For 15 films with (110) faces that contain bismuth, the table gives work function and surface energy. The values come from PBEsol calculations that I run in VASP 6.6.1.

```
crystal         crystal structure    film  work function (eV)  surface energy (J/m²)
Na3Bi(110)                  Fm-3m  10.8 Å               3.294                   0.36
Ni2AuBi(110)              Heusler   8.9 Å               4.529                   0.79
GaBi(110)             zinc blende  11.2 Å               4.112                   0.43
NbBiTe4(110)                 Imma  11.4 Å               4.984                   0.25
LaNiBi(110)          half-Heusler   7.0 Å               3.449                   1.06
GeBiTe2(110)                 P2/m   6.2 Å               4.327                   0.22
DyPtBi(110)          half-Heusler   4.7 Å               3.593                   0.97
LaBi2(110)                   Cmce   6.9 Å               3.708                   0.70
MgCuBi(110)          half-Heusler   9.0 Å               3.885                   0.71
InBi(110)             zinc blende   7.1 Å               4.242                   0.34
LiBi(110)                  P4/mmm   7.1 Å               4.248                   0.49
ScBi(110)               rock salt   6.3 Å               4.075                   1.10
NaBi(110)                  P4/mmm   4.8 Å               2.922                   0.29
LiPd2Bi(110)              Heusler   4.6 Å               3.732                   0.67
Ni3Sn2Bi2(110)               C2/m   7.7 Å               4.376                   0.94
```

The work function tells you little about the surface energy here. The two show no clear link in this table.